**Point defects in crystals that contain arsenic and their distance to the site's neighbours and change in volume per atom**

Below are 12 point defects in crystals that contain arsenic. For each, the distance to the site's neighbours and change in volume per atom are given. The values come from PET-OMat-S calculations in UPET.

```
crystal       crystal structure                                           defect  mean distance to neighbours (Å)  change in volume (%)
TiCdAsP                     R3m                                            25% O                           2.5127                 -1.80
AlInAs2                      Cm                       Ti-doped, cell of 24 atoms                           2.5031                 -1.26
CdSiAs2                   I-42d                                           25% Ga                           2.5785                 -0.93
GaInSbAs                   Pmm2  25% Zn, −2.4% biaxial strain in the (100) plane                           2.5541                 -0.36
Ga6SbAs2P3                 P3m1                        S-doped, cell of 36 atoms                           2.5095                  0.01
Ga4AsN3                   P-43m                       Ge-doped, cell of 32 atoms                           2.0614                  0.29
AlGa5As6                   C222                       Ge-doped, cell of 24 atoms                           2.5173                  0.72
Al2In3Sb3As2                R3m                       Hg-doped, cell of 30 atoms                           2.8028                  0.88
AlInBiAs                    R3m                       Se-doped, cell of 28 atoms                           2.7780                  1.16
KSnAs                    P6_3mc                       Bi-doped, cell of 24 atoms                           2.8218                  1.57
Al3Ga3As4P2                P3m1                       Sn-doped, cell of 36 atoms                           2.6102                  1.64
CsY2AsC                    P4mm                        P-doped, cell of 30 atoms                           2.7780                  3.81
```

The largest distance to the site's neighbours belongs to Bi-doped KSnAs, at 2.8218 Å. The smallest distance to the site's neighbours belongs to Ge-doped Ga4AsN3, at 2.0614 Å. As a rule, the distance to the site's neighbours is larger where the change in volume per atom is larger. The rule is not strict. Not every pair fits. For Ge-doped Ga4AsN3 the change in volume per atom is 0.29 % and the distance to the site's neighbours is 2.0614 Å. For TiCdAsP with 25% O they are -1.80 % and 2.5127 Å. The distance to the site's neighbours of Ge-doped Ga4AsN3 is smaller, although its change in volume per atom is larger. Sn-doped Al3Ga3As4P2 and Hg-doped Al2In3Sb3As2 form a further exception. With 1.64 %, Sn-doped Al3Ga3As4P2 has a larger change in volume per atom than Hg-doped Al2In3Sb3As2 with 0.88 %. But the distance to the site's neighbours of Sn-doped Al3Ga3As4P2 is smaller: 2.6102 Å for Sn-doped Al3Ga3As4P2, 2.8028 Å for Hg-doped Al2In3Sb3As2. Split the table. The 5 crystals that contain gallium average 2.4505 Å in distance to the site's neighbours. The others average 2.6821 Å.